Calculated band gap and electron affinity for 15 films with (110) faces that contain tellurium (PBE, Quantum ESPRESSO 7.5).

| crystal | crystal structure | film | band gap (eV) | electron affinity (eV) |
|---|---|---|---|---|
| PbTe(110) | rock salt | 18.6 Å | 0.81 | 3.98 |
| HfSiTe4(110) | Cmc2_1 | 11.4 Å | 0.52 | 4.18 |
| HgTe(110) | zinc blende | 11.8 Å | 0.33 | 4.58 |
| ReMoTe2S2(110) | Imm2 | 10.2 Å | 0.20 | 4.42 |
| Pb5TeS4(110) | C2/m | 8.2 Å | 1.15 | 3.48 |
| ZnTe(110) | zinc blende | 8.7 Å | 1.76 | 3.47 |
| MgTe(110) | zinc blende | 6.9 Å | 2.30 | 3.37 |
| Sn4PbTe5(110) | I4/mmm | 9.7 Å | 0.39 | 3.85 |
| ZrGeTe4(110) | Cmc2_1 | 3.8 Å | 1.17 | 3.86 |
| Cd7Te2S5(110) | – | 15 Å, Te at the surface | 0.68 | 4.30 |
| Cd5Te3Se2(110) | – | 12 Å, Se at the surface | 0.97 | 4.42 |
| SrTe(110) | rock salt | 11.9 Å | 1.43 | 2.63 |
| MgZnTe2(110) | Pmc2_1 | 7.8 Å | 2.11 | 3.43 |
| LiInTe2(110) | I-42d | 6.9 Å | 1.65 | 3.83 |
| Pb6Te2SeS3(110) | P2/m | 11.5 Å | 0.53 | 4.13 |

The electron affinity broadly runs against the band gap: a larger band gap usually comes with a smaller electron affinity. Cd5Te3Se2(110) goes against this: its band gap is larger than that of Sn4PbTe5(110) (0.97 eV against 0.39 eV), yet its electron affinity of 4.42 eV is larger than the 3.85 eV of Sn4PbTe5(110).